Calculations with MACE-MPA-0 in MACE give the defect formation energy and outward shift of the neighbours for each of the 9 point defects in crystals that contain platinum in the table.

```
crystal    crystal structure                                                       defect  defect formation energy (eV)  mean outward shift of neighbours (Å)
Mg2PtSi             P6_3/mmc                          Pt-on-Si antisite, cell of 32 atoms                           0.1                                  0.20
MnPtSb          half-Heusler                                 Mn vacancy, cell of 23 atoms                           0.8                                  0.06
CuPt                    R-3m                          Pt-on-Cu antisite, cell of 32 atoms                          -0.1                                  0.02
AlPt3                 P4/mbm                                 Al vacancy, cell of 31 atoms                           0.8                                 -0.02
Mn2Ni3Pt3               P4mm  Ni-on-Mn antisite (next to 8 Ni and 4 Pt), cell of 32 atoms                           0.9                                 -0.03
InPt5P                P4/mmm                  Pt vacancy (12-fold site), cell of 27 atoms                           0.8                                 -0.04
PdPt                  P4/mmm                                 Pd vacancy, cell of 31 atoms                           1.1                                 -0.05
YPt2             cubic Laves                           Pt-on-Y antisite, cell of 24 atoms                           3.0                                 -0.05
Sr2Cd5Pt5               Amm2         Cd vacancy (next to 2 Cd and 6 Pt), cell of 35 atoms                           0.9                                 -0.08
```

The highest defect formation energy belongs to the Pt-on-Y antisite in YPt2, at 3.0 eV. The lowest defect formation energy belongs to the Pt-on-Cu antisite in CuPt, at -0.1 eV. The outward shift of the neighbours mostly runs against the defect formation energy: crystals with a higher defect formation energy generally show a smaller outward shift of the neighbours. Compare the Pd vacancy in PdPt with the Cd vacancy in Sr2Cd5Pt5: the defect formation energy is higher for the Pd vacancy in PdPt (1.1 eV) than for the Cd vacancy in Sr2Cd5Pt5 (0.9 eV), while the outward shift of the neighbours of the Pd vacancy in PdPt (-0.05 Å) is larger than that of the Cd vacancy in Sr2Cd5Pt5 (-0.08 Å). This is an exception to the tendency. We consider neutral defects only, and the energies assume that atoms are exchanged with the pure elements.